# Crystals of the CsCl type that contain ruthenium: Fermi velocity and density of states near the Fermi level

For 7 crystals of the CsCl type that contain ruthenium, Fermi velocity and density of states near the Fermi level were calculated with revTPSS, using VASP 6.6.1.

```json
[
  {"crystal": "NbRu", "mean Fermi velocity (×10⁵ m/s)": 3.40, "DOS within 0.2 eV of the Fermi level (states/eV per atom)": 1.53},
  {"crystal": "ScRu", "mean Fermi velocity (×10⁵ m/s)": 5.48, "DOS within 0.2 eV of the Fermi level (states/eV per atom)": 0.86},
  {"crystal": "HfRu", "mean Fermi velocity (×10⁵ m/s)": 7.79, "DOS within 0.2 eV of the Fermi level (states/eV per atom)": 0.21},
  {"crystal": "VRu", "mean Fermi velocity (×10⁵ m/s)": 3.09, "DOS within 0.2 eV of the Fermi level (states/eV per atom)": 1.57},
  {"crystal": "GaRu", "mean Fermi velocity (×10⁵ m/s)": 4.96, "DOS within 0.2 eV of the Fermi level (states/eV per atom)": 0.86},
  {"crystal": "RuMo", "mean Fermi velocity (×10⁵ m/s)": 3.73, "DOS within 0.2 eV of the Fermi level (states/eV per atom)": 1.78},
  {"crystal": "AlRu", "mean Fermi velocity (×10⁵ m/s)": 5.57, "DOS within 0.2 eV of the Fermi level (states/eV per atom)": 0.79}
]
```

A lower density of states near the Fermi level is mostly found in crystals whose Fermi velocity is higher. The trend fails for RuMo against NbRu. Fermi velocity: 3.73 ×10⁵ m/s and 3.40 ×10⁵ m/s. Density of states near the Fermi level: 1.78 states/eV per atom and 1.53 states/eV per atom. So RuMo has the higher Fermi velocity, yet its density of states near the Fermi level is higher.